## Sheets that contain arsenic: band gap, ionisation energy and electron affinity

We use VASP with r2SCAN+rVV10 to calculate the band gap, ionisation energy and electron affinity of 6 sheets that contain arsenic. The table shows the results. We first relax all structures with r2SCAN+D3(BJ) and then carry out the calculations on them.

<table>
<tr><th>crystal</th><th>form</th><th>band gap (eV)</th><th>ionisation energy (eV)</th><th>electron affinity (eV)</th></tr>
<tr><td>SbAsO4</td><td>single layer</td><td>4.27</td><td>6.985</td><td>2.7</td></tr>
<tr><td>SbAsI6</td><td>single layer</td><td>2.27</td><td>6.234</td><td>4.0</td></tr>
<tr><td>As2O3</td><td>3 layers</td><td>4.01</td><td>6.213</td><td>2.2</td></tr>
<tr><td>B2AsN</td><td>single layer</td><td>1.53</td><td>5.408</td><td>3.9</td></tr>
<tr><td>As2Se3</td><td>2 layers</td><td>0.82</td><td>5.255</td><td>4.4</td></tr>
<tr><td>Ge3As2P</td><td>2 layers</td><td>1.22</td><td>5.189</td><td>4.0</td></tr>
</table>

The electron affinity ranges from 2.2 eV for As2O3 up to 4.4 eV for As2Se3. As a rule, the table shows a smaller electron affinity for crystals whose band gap is larger. SbAsO4 does not follow this trend. Its band gap is larger than that of As2O3 (4.27 eV against 4.01 eV), but its electron affinity is larger (2.7 eV against 2.2 eV).